Using SIESTA at the LDA level, we have calculated the band gap and effective electron mass of 7 crystals that contain selenium, and the table below sets them side by side. All crystal structures had first been relaxed with PBEsol, and the calculations were then carried out on those structures. We should add that the mean atomic mass does not come from the calculations, since it is fixed by the chemical formula alone.

| crystal | band gap (eV) | electron mass (mₑ) | mean atomic mass (u) |
|---|---|---|---|
| Na2Cd3Se2S2 (Cmm2) | 0.979 | 0.126 | 67 |
| CdPb2Se3 (P-3m1) | 0.375 | 0.212 | 127 |
| Sn4SeS7 (R3m) | 0.736 | 0.367 | 65 |
| GaSbSe3 (Cc) | 0.845 | 0.382 | 86 |
| Mn2CuBiSe4 (Cm) | 0.340 | 0.893 | 87 |
| TaCu3SeS3 (R3m) | 1.775 | 1.098 | 68 |
| Na3AsSe3 (P2_13) | 1.981 | 1.736 | 54 |

In the table, Na3AsSe3 has the largest band gap and Mn2CuBiSe4 the smallest, with values of 1.981 eV and 0.340 eV respectively. We can see a general tendency here: where the mean atomic mass is higher, the band gap is mostly smaller. The tendency does not hold for TaCu3SeS3 and Sn4SeS7. With a higher mean atomic mass (68 u against 65 u), TaCu3SeS3 still has a larger band gap (1.775 eV against 0.736 eV).